Crystals of space group P31m that contain selenium: calculated density, lattice parameter a and electronic permittivity

We collect here the density, lattice parameter a and electronic permittivity of 8 crystals of space group P31m that contain selenium. Each value was computed with PBEsol using VASP. Whether every crystal listed here can be synthesised is not settled by such calculations. Some are known only from theory.

| crystal | density (g/cm³) | a (Å) | electronic relative permittivity |
|---|---|---|---|
| Zn6Se5S | 5.18 | 6.8362 | 7.04 |
| Mg6SeS5 | 2.31 | 7.0280 | 4.23 |
| Mg3Zn2CdSe3S3 | 3.84 | 7.0331 | 5.56 |
| Mg3ZnCd2Se3S3 | 3.96 | 7.1276 | 5.57 |
| Mg3Zn3TeSe5 | 4.34 | 7.1760 | 6.20 |
| Mg3Zn2CdSe6 | 4.34 | 7.1857 | 6.01 |
| Mg6TeSe5 | 3.40 | 7.4053 | 4.92 |
| Mg6Te5Se | 3.72 | 7.7997 | 5.49 |

Of the crystals listed, Zn6Se5S has the highest electronic permittivity, at 7.04. The lowest electronic permittivity belongs to Mg6SeS5, at 4.23. Where the electronic permittivity is higher, the density is usually higher as well. The mean electronic permittivity is 6.08 over the 5 crystals that contain zinc. Over all other crystals it is 4.88.